Given below are density and volume per atom of 11 crystals of space group I-42m, as calculated with PET-OMat-S using UPET. The mean atomic mass is given by the chemical formula alone and was not calculated.

| crystal | density (g/cm³) | volume per atom (Å³) | mean atomic mass (u) |
|---|---|---|---|
| Al4As3P | 3.31 | 22.8 | 45.46 |
| GaAl3N4 | 3.93 | 10.9 | 25.84 |
| Ga4As3P | 4.82 | 23.0 | 66.83 |
| SiGe2C5 | 4.87 | 9.9 | 29.17 |
| In4As3P | 5.15 | 28.8 | 89.38 |
| CdCu2I4 | 5.18 | 34.2 | 106.73 |
| In4GeSb2Se | 5.25 | 33.8 | 106.80 |
| GaInAg2Te4 | 5.67 | 33.4 | 113.84 |
| SrEuTi2O6 | 5.89 | 12.2 | 43.13 |
| ZnAu2SnTe4 | 6.92 | 32.7 | 136.05 |
| ScHf2AgO6 | 8.00 | 12.6 | 60.58 |

A tendency is seen: as the volume per atom rises, the mean atomic mass mostly rises with it. Compare CdCu2I4 (volume per atom 34.2 Å³, mean atomic mass 106.73 u) with ZnAu2SnTe4 (volume per atom 32.7 Å³, mean atomic mass 136.05 u). CdCu2I4 has the larger volume per atom, yet the lower mean atomic mass. Of all entries, CdCu2I4 has the largest volume per atom (34.2 Å³) and SiGe2C5 the smallest (9.9 Å³). Averaged over the 3 crystals that contain indium, the volume per atom is 32.0 Å³. Over the remaining crystals it is 19.8 Å³.